**Band gaps of crystals of two elements**

Calculated band gaps are given for 6 crystals of two elements. The calculations were done with MGGAC in VASP. For the structures, an earlier relaxation with r2SCAN+rVV10 was used. No calculation gives the mean atomic mass. It is read from the formula.

| crystal | structure | band gap (eV) | mean atomic mass (u) |
|---|---|---|---|
| MgGe2 | rutile | 0.000 | 57 |
| MoS2 | P6_3mc | 0.000 | 53 |
| MgSi2 | rutile | 0.000 | 27 |
| BN | P6_3/mmc | 5.266 | 12 |
| MgC2 | rutile | 3.175 | 16 |
| CS2 | rutile | 3.461 | 25 |

On the whole, the mean atomic mass is lower in crystals whose band gap is larger. The trend is not without exceptions. One exception is CS2 compared with MgC2: CS2 has the larger band gap of the two (3.461 eV against 3.175 eV), yet its mean atomic mass is higher (25 u against 16 u).